The table below lists the band gaps of 10 crystals that contain chlorine, as calculated with PBEsol in SIESTA. The crystal structures had been relaxed with PBE before these calculations were made. It should be kept in mind that the mean atomic mass depends only on the formula and is not a computed result. These calculations say nothing about whether each crystal can be made. Some of the crystals considered exist only on paper.

| crystal | structure | mean atomic mass (u) | band gap (eV) |
|---|---|---|---|
| CsTlICl | P4mm | 125 | 2.7 |
| Tl2WCl6 | Fm-3m | 89 | 0.0 |
| Cs4PbCl6 | R-3c | 87 | 4.3 |
| Ag2BrCl | Imma | 83 | 0.8 |
| CsKPtBr3Cl3 | R3m | 79 | 1.4 |
| Cs2MnAuCl6 | P-3m1 | 73 | 0.0 |
| CsCuCl3 | P6_3/mmc | 61 | 0.0 |
| CsMgCl3 | P6_3/mmc | 53 | 5.0 |
| Ca3Cu2Cl2O4 | I4/mmm | 35 | 0.0 |
| Li2MnCl4 | I4/mmm | 30 | 2.4 |

When the band gap is compared with the mean atomic mass, no consistent pattern is found for these crystals.